Calculations with PBEsol in Quantum ESPRESSO 7.5 supplied the formation energy and band gap shown here for 11 crystals that contain lead.

| crystal | formation energy (eV/atom) | band gap (eV) |
|---|---|---|
| GePb3C4 (R3m) | 1.276 | 0.00 |
| Si8Pb5C (R3m) | 0.442 | 0.00 |
| Ge7Pb3 (R3m) | 0.225 | 0.00 |
| Si7PbC8 (R3m) | 0.062 | 0.00 |
| NaPb3 (Cu3Au type) | −0.131 | 0.00 |
| GePb3Se4 (Pm-3m) | −0.408 | 0.00 |
| Ga2PbO4 (Ama2) | −1.691 | 3.44 |
| Sr2SnPbO6 (Pmm2) | −1.979 | 0.00 |
| BaSrZrPbO6 (F-43m) | −2.566 | 2.53 |
| BaSrHfPbO6 (F-43m) | −2.599 | 2.50 |
| BaZrHfPbO6 (Pmmm) | −2.996 | 3.42 |

Crystals with a higher formation energy mostly have a smaller band gap, though there are exceptions. Ga2PbO4 and BaSrHfPbO6 run against this tendency: Ga2PbO4 has the higher formation energy of the two (−1.691 eV/atom against −2.599 eV/atom), yet its band gap is larger (3.44 eV against 2.50 eV). At 1.276 eV/atom, the formation energy of GePb3C4 is the highest listed. BaZrHfPbO6 sits at the other end with −2.996 eV/atom.